**Density and lattice parameter a computed for a set of crystals of space group P3m1 that contain carbon**

For this entry we calculated the density and lattice parameter a of 9 crystals of space group P3m1 that contain carbon, using LDA as implemented in GPAW. Keep in mind that the mean atomic mass is fixed by the formula and is not an output of the calculations.

```
crystal  density (g/cm³)  mean atomic mass (u)  a (Å)
ZrSiC2              4.64                 35.83   3.29
NbGeC2              6.20                 47.39   3.26
TaWC2              12.57                 97.20   3.25
Si6GeC5             3.61                 25.10   3.04
Si7PbC8             4.71                 31.24   3.14
Ge5C                5.55                 62.53   3.74
Si2C                3.14                 22.73   2.84
HfSiC2              7.53                 57.65   3.28
Si3GeC4             4.02                 25.62   3.10
```

The mean atomic mass and the lattice parameter a mostly rise together here, with a few crystals out of step. An exception to watch for is TaWC2. Its mean atomic mass of 97.20 u is above the 35.83 u of ZrSiC2, and still its lattice parameter a (3.25 Å) is smaller than that of ZrSiC2 (3.29 Å). No crystal in the table has a lattice parameter a above that of Ge5C (3.74 Å) or below that of Si2C (2.84 Å).

LDA usually gives volumes slightly smaller than measured, and so densities slightly too high.